Table of density, volume per atom and band gap for crystals of space group Pm that contain sulfur

The table lists the density, volume per atom and band gap of 19 crystals of space group Pm that contain sulfur, as calculated with r2SCAN in the unnamed plane-wave code. The mean atomic mass listed in the table is obtained from the formula alone.

| crystal | density (g/cm³) | volume per atom (Å³) | band gap (eV) | mean atomic mass (u) |
|---|---|---|---|---|
| Y2Au2SO3 | 7.42 | 18.2 | 2.672 | 81.5 |
| Cu4Bi3SbS8 | 6.02 | 21.7 | 0.747 | 78.7 |
| Mg2Hg2TeSe2S | 5.60 | 28.5 | 0.432 | 95.9 |
| Cu4BiSb3S8 | 5.31 | 21.2 | 0.895 | 67.8 |
| Ag5PS4ICl | 5.21 | 22.9 | 1.686 | 71.7 |
| Zn3HgS4 | 5.18 | 21.0 | 1.566 | 65.6 |
| Zn2Cd2TeS3 | 4.90 | 24.6 | 1.161 | 72.4 |
| Al2Cu2SO3 | 4.83 | 11.2 | 0.425 | 32.6 |
| AlGaCd2As2S2 | 4.65 | 23.9 | 1.377 | 66.9 |
| MgZnCd2TeS3 | 4.39 | 25.5 | 1.636 | 67.3 |
| Sr2SeSO6 | 4.31 | 14.7 | 4.338 | 38.2 |
| Zr4S5O3 | 4.22 | 18.8 | 1.070 | 47.8 |
| Mg2Cd2TeS3 | 3.91 | 26.4 | 1.679 | 62.2 |
| Zr2As3S12N | 2.94 | 25.3 | 1.072 | 44.8 |
| Zr2SbAs3S12 | 2.89 | 29.2 | 1.202 | 50.8 |
| Zr2AsP3S12 | 2.68 | 25.3 | 1.698 | 40.8 |
| Mg4TeS3 | 2.66 | 25.0 | 2.672 | 40.1 |
| KNaH2S2 | 1.73 | 20.5 | 3.636 | 21.4 |
| Li2SeC2SN2 | 1.68 | 21.8 | 4.496 | 22.1 |

The largest volume per atom in the table is found for Zr2SbAs3S12 (29.2 Å³), the smallest for Al2Cu2SO3 (11.2 Å³). No consistent connection is found here between volume per atom and mean atomic mass. Nearly equal volume per atom (21.7 Å³ for Cu4Bi3SbS8, 21.8 Å³ for Li2SeC2SN2) does not imply similar mean atomic mass here, as the values of 78.7 u and 22.1 u show. A mean volume per atom of 15.7 Å³ is found for the 4 crystals that contain oxygen. The others average 24.2 Å³.